Here we collect 12 crystals that contain silver. For each, the mean nearest-neighbour distance, effective electron mass, bulk modulus and Young's modulus were calculated with PBEsol, using VASP.

```
crystal               mean nearest-neighbour distance (Å)  electron mass (mₑ)  bulk modulus (GPa)  Young's modulus (GPa)
TaNbAg2O6 (R-3)                                      2.06                 0.4               195.4                  184.4
LiAgH2 (Pmn2_1)                                      1.83                 0.2                49.8                   58.9
ZnAg2SiS4 (I-4)                                      2.26                 0.2                73.8                   57.3
CdAg2SiS4 (I-42m)                                    2.28                 0.2                69.0                   50.1
AlGaAg2Se4 (I-4)                                     2.46                 0.1                61.3                   50.0
NaAgAu2F8 (I422)                                     2.03                 1.8                42.2                   43.1
Ag3SBr (R3)                                          2.55                 0.2                58.1                   37.5
AlAgSeS (I2_12_12_1)                                 2.36                 0.2                67.0                   35.9
LiNbAg2S4 (P-42m)                                    2.38                 1.3                21.1                   27.6
K4AgAuSbAs (Cm)                                      2.98                 0.3                21.0                   25.9
InTlAg2I4 (I422)                                     3.00                 0.4                23.6                   24.3
Li5AgI6 (P31m)                                       2.74                 0.3                17.6                   13.2
```

Crystals with a higher bulk modulus mostly have a higher Young's modulus as well, although this is a tendency rather than a strict rule. An exception appears with AlAgSeS and LiAgH2. The Young's modulus of AlAgSeS is lower (35.9 GPa, against 58.9 GPa for LiAgH2), even though AlAgSeS has the higher bulk modulus (67.0 GPa, against 49.8 GPa). The highest bulk modulus in the table belongs to TaNbAg2O6 (195.4 GPa). The lowest bulk modulus belongs to Li5AgI6 (17.6 GPa).